# Point defects in crystals that contain indium compared by outward shift of the neighbours and maximum gap near the Fermi level

This table gives the outward shift of the neighbours and maximum gap near the Fermi level of 10 point defects in crystals that contain indium. The figures were calculated, using PBE+D3(BJ) within the unnamed code.

| crystal | crystal structure | defect | mean outward shift of neighbours (Å) | max. gap near the Fermi level (eV) |
|---|---|---|---|---|
| In4TeSe2S | P3m1 | Se-on-S antisite (site 1 of 2), cell of 48 atoms | 0.056 | 0.207 |
| GaIn3Se4 | P3m1 | Ga-on-In antisite (site 3 of 3), cell of 32 atoms | -0.143 | 0.323 |
| GaIn3Se2S2 | P3m1 | Se vacancy (site 2 of 2), +1.5% biaxial strain in the (0001) plane, cell of 31 atoms | -0.263 | 0.395 |
| Ga3InSe2S2 | P3m1 | Se vacancy (site 2 of 2), cell of 31 atoms | -0.208 | 0.413 |
| In2SeS | Cm | Se vacancy (site 2 of 4), cell of 31 atoms | -0.303 | 0.510 |
| GaInSeS | P3m1 | Se-on-S antisite (next to 3 In), cell of 32 atoms | 0.025 | 0.515 |
| In4TeSeS2 | P3m1 | Te vacancy, −1.5% biaxial strain in the (0001) plane, cell of 31 atoms | -0.344 | 0.530 |
| InSe | R3m | Se vacancy (site 2 of 2), cell of 27 atoms | -0.333 | 0.593 |
| AlInSe2 | Cm | Se vacancy (site 1 of 6), cell of 35 atoms | 0.380 | 0.840 |
| Al2GaInN4 | P-42m | In-on-Al antisite, cell of 32 atoms | 0.216 | 1.672 |

The largest outward shift of the neighbours in the table belongs to the Se vacancy in AlInSe2, at 0.380 Å, and the smallest to the Te vacancy in In4TeSeS2, at -0.344 Å. Across the table, the outward shift of the neighbours does not follow the maximum gap near the Fermi level in any clear way. Compare the Se vacancy in In2SeS and the Se-on-S antisite in GaInSeS: their maximum gaps near the Fermi level are almost equal, at 0.510 eV and 0.515 eV, whereas their outward shifts of the neighbours differ markedly, at -0.303 Å and 0.025 Å.